### Crystals of space group Cm compared by formation energies

The formation energies listed here for 9 crystals of space group Cm are calculated values (PBEsol, GPAW 26.7.0). Mean atomic masses come from the chemical formulas, not from the calculations.

```
crystal    mean atomic mass (u)  formation energy (eV/atom)
Ni3Sn2Bi2                118.78                     -0.1417
Ga4InSb5                 100.25                     -0.1181
In4SbAsP2                 89.74                     -0.1490
NbVSe5                    76.96                     -0.3289
SrHfTa2O8                 63.00                     -3.0421
NbSiSnC                   62.93                      0.3795
Si5Ge2Sn                  50.55                      0.0670
HfTi3O8                   37.51                     -3.1837
Si9SnC2                   32.96                      0.2304
```

- No consistent trend links mean atomic mass and formation energy in these data.
- For SrHfTa2O8, the mean atomic mass is 63.00 u and the formation energy is -3.0421 eV/atom. For NbSiSnC, they are 62.93 u and 0.3795 eV/atom. The mean atomic masses nearly agree, while the formation energies do not.
- If the table is split, the 4 crystals that contain tin come to a mean formation energy of 0.1338 eV/atom, the rest to -1.3644 eV/atom.